Numerical experiment: densities of states near the Fermi level of crystals that contain carbon

The following table gives the densities of states near the Fermi level of 8 crystals that contain carbon. The values are results of SCAN calculations carried out in VASP 6.6.1. Geometries were taken from a prior relaxation with PBE. Only the mean atomic mass is not a computed value. It is given by the formula of each crystal.

```
crystal            DOS within 0.2 eV of the Fermi level (states/eV per atom)  mean atomic mass (u)
Ta4CBr (P4mm)                                                            0.7                135.95
TaGe2Pb2C (P3m1)                                                         0.4                125.44
Ge2Pb5C3 (P3m1)                                                          0.2                121.73
TiSnPbC (P3m1)                                                           0.6                 96.45
Ge3C (P3m1)                                                              0.3                 57.48
TaSi3Ge2C2 (P3m1)                                                        0.3                 54.31
Si4GeSnC4 (P3m1)                                                         0.1                 35.17
NbSi4C5 (P3m1)                                                           0.2                 26.53
```

On the whole, the mean atomic mass is higher where the density of states near the Fermi level is higher. An exception is Ge3C: its density of states near the Fermi level is higher than that of Ge2Pb5C3 (0.3 states/eV per atom against 0.2 states/eV per atom), yet its mean atomic mass is lower (57.48 u against 121.73 u). Of the crystals in the table, Ta4CBr has the highest density of states near the Fermi level, at 0.7 states/eV per atom, and Si4GeSnC4 the lowest, at 0.1 states/eV per atom.